This log entry collects the effective electron mass and density of 8 crystals that contain caesium, calculated at the LAK level in VASP 6.6.1.

| crystal | electron mass (mₑ) | density (g/cm³) |
|---|---|---|
| Cs4CdPb3Br12 (Im-3m) | 0.3 | 4.542 |
| CsSrBr3 (Pnma) | 0.4 | 3.937 |
| CsSrBrCl2 (P4mm) | 0.4 | 3.184 |
| CsBaH3 (cubic perovskite) | 0.5 | 3.242 |
| Cs2CdSeSO6 (R3m) | 0.7 | 4.770 |
| CsPbBr3 (Pnma) | 0.7 | 4.979 |
| Cs3AuGe4 (Pmmn) | 0.7 | 4.803 |
| ThCs2F6 (P-62m) | 1.2 | 5.815 |

Set side by side, effective electron mass and density mostly move in the same direction, a larger effective electron mass going with a higher density. Compared with Cs4CdPb3Br12, CsBaH3 has a larger effective electron mass, 0.5 mₑ against 0.3 mₑ, and nevertheless a lower density, 3.242 g/cm³ against 4.542 g/cm³. At the top of the range sits ThCs2F6, with a density of 5.815 g/cm³. CsSrBrCl2 is at the bottom with 3.184 g/cm³.